Calculations with r2SCAN in the unnamed plane-wave code supply the lattice parameter a and Drude plasma energy of 20 crystals of space group R3m, and the table collects the results.

| crystal | a (Å) | Drude plasma energy (eV) |
|---|---|---|
| In2AsN | 3.8870 | 1.87 |
| HfTaVC2 | 3.1288 | 2.53 |
| Ti2InN | 3.0600 | 3.38 |
| WSiC2 | 3.0996 | 3.53 |
| ZrTiC | 3.2175 | 3.64 |
| NbSiC2 | 3.2017 | 3.75 |
| Ti2GaN | 2.9846 | 3.76 |
| TaSiC2 | 3.2014 | 3.79 |
| Ti2AlN | 2.9680 | 3.87 |
| ZrNbMoC2 | 3.2031 | 3.94 |
| ZrNbC | 3.2402 | 4.55 |
| HfNbC | 3.2127 | 4.62 |
| TiTaC | 3.1008 | 4.65 |
| BaNiCu2 | 4.1959 | 4.72 |
| GaMo2C | 3.0242 | 5.07 |
| ZrTiCN | 3.1679 | 6.10 |
| WMoC | 2.9673 | 6.27 |
| ZrNbCN | 3.2081 | 6.30 |
| ZrHfCN | 3.2639 | 6.66 |
| ZrTaCN | 3.1971 | 6.72 |

No clear trend emerges when the Drude plasma energy is set against the lattice parameter a for the crystals listed here. The two ends of the table in Drude plasma energy are ZrTaCN, with 6.72 eV, and In2AsN, with 1.87 eV, the former having the highest Drude plasma energy and the latter the lowest Drude plasma energy. Among the crystals in the table, 7 contain zirconium. Their mean Drude plasma energy is 5.42 eV, whereas the mean for the others is 3.99 eV. Ti2GaN and WMoC have nearly the same lattice parameter a, 2.9846 Å and 2.9673 Å, yet their Drude plasma energy differs clearly, at 3.76 eV and 6.27 eV respectively. Whether all of these crystals can be made is not something calculations of this kind can show, and a number of them exist only on paper.